Below are calculated values of volume per atom, c-axis phonon-limited resistivity at 300 K and density for 8 crystals that contain scandium. The calculations used r2SCAN in the unnamed plane-wave code.

```
crystal,structure,volume per atom (Å³),c-axis phonon-limited resistivity at 300 K (μΩ cm),density (g/cm³)
Sc2AsS,R-3m,19.13,17.36,4.3
Sc2SeS,R-3m,19.02,99.40,4.4
ScTiSi,P4/nmm,18.12,85.34,3.7
Sc3Al3Ga2Ru,P-62m,17.58,21.97,4.8
ScPdSi,P-62m,16.35,22.37,6.1
ScZrN2,P4/mmm,11.69,10.44,5.8
ScHfN2,P4/mmm,11.41,9.96,9.1
ScTiN2,P4/mmm,10.33,15.19,4.9
```

In this table, the c-axis phonon-limited resistivity at 300 K tends to be higher where the volume per atom is larger. Sc2AsS and ScTiSi do not fit the tendency. The volume per atom is 19.13 Å³ for Sc2AsS and 18.12 Å³ for ScTiSi. The c-axis phonon-limited resistivity at 300 K is 17.36 μΩ cm for Sc2AsS and 85.34 μΩ cm for ScTiSi, so the c-axis phonon-limited resistivity at 300 K of Sc2AsS is lower. Of all entries, Sc2SeS shows the highest c-axis phonon-limited resistivity at 300 K (99.40 μΩ cm). The lowest c-axis phonon-limited resistivity at 300 K belongs to ScHfN2 (9.96 μΩ cm).